Listed below are the maximum zone-centre phonon frequency without LO shift, Young's modulus and longitudinal speed of sound of 12 crystals of two elements. All values are calculated, with AM05 as the method and VASP as the program.

```
crystal              max. phonon at Γ, no LO shift (cm⁻¹)  Young's modulus (GPa)  longitudinal speed of sound (km/s)
NaBr (rock salt)                                   125.11                   28.4                               3.284
HgTe (zinc blende)                                 105.15                   38.7                               2.736
CdS (wurtzite)                                     292.00                   50.2                               4.174
In2Pd (P4/mmm)                                     174.86                   61.7                               3.492
ThNi2 (cubic Laves)                                252.15                  131.0                               4.109
InIr3 (Cu3Au type)                                 207.37                  264.9                               4.679
BAs (zinc blende)                                  693.98                  295.5                               7.719
WO3 (ReO3 type)                                    573.70                  333.6                               7.760
SiC (zinc blende)                                  788.64                  434.6                              12.057
TiN (rock salt)                                    535.63                  489.3                              10.147
AlN (rock salt)                                    468.68                  533.1                              11.750
TaC (rock salt)                                    565.53                  565.9                               6.683
```

- At the upper end of the range, SiC reaches a longitudinal speed of sound of 12.057 km/s. At the lower end stands HgTe, with 2.736 km/s.
- A higher longitudinal speed of sound is, for the most part, accompanied by a higher maximum zone-centre phonon frequency without LO shift.
- AlN and BAs form an exception: the higher longitudinal speed of sound belongs to AlN (11.750 km/s, compared with 7.719 km/s), whereas its maximum zone-centre phonon frequency without LO shift (468.68 cm⁻¹) is lower than that of BAs (693.98 cm⁻¹).